### Computed ionisation energy, in-plane Young's modulus and band gap for single layers

The table below gives ionisation energy, in-plane Young's modulus and band gap for 9 single layers. All values were obtained from LDA calculations carried out in VASP.

```
crystal	ionisation energy (eV)	in-plane Young's modulus (N/m)	band gap (eV)
PtO2	7.101	141	1.639
BN	6.085	282	4.603
Al2SeS	6.226	78	1.988
AlN	5.628	115	2.987
PtS2	6.521	83	1.763
SnTe	4.087	54	0.482
PtTe2	4.929	64	0.663
GeS	4.677	42	1.188
PtSe2	5.908	69	1.347
```

- As a rule, though not without exceptions, the crystals with the higher in-plane Young's moduli also show the higher ionisation energies.
- Compared with PtS2, BN has a higher in-plane Young's modulus (282 N/m versus 83 N/m) but an ionisation energy that is lower (6.085 eV versus 6.521 eV), contrary to the general tendency.
- Among these crystals, PtO2 has the highest ionisation energy, 7.101 eV, and SnTe the lowest, 4.087 eV.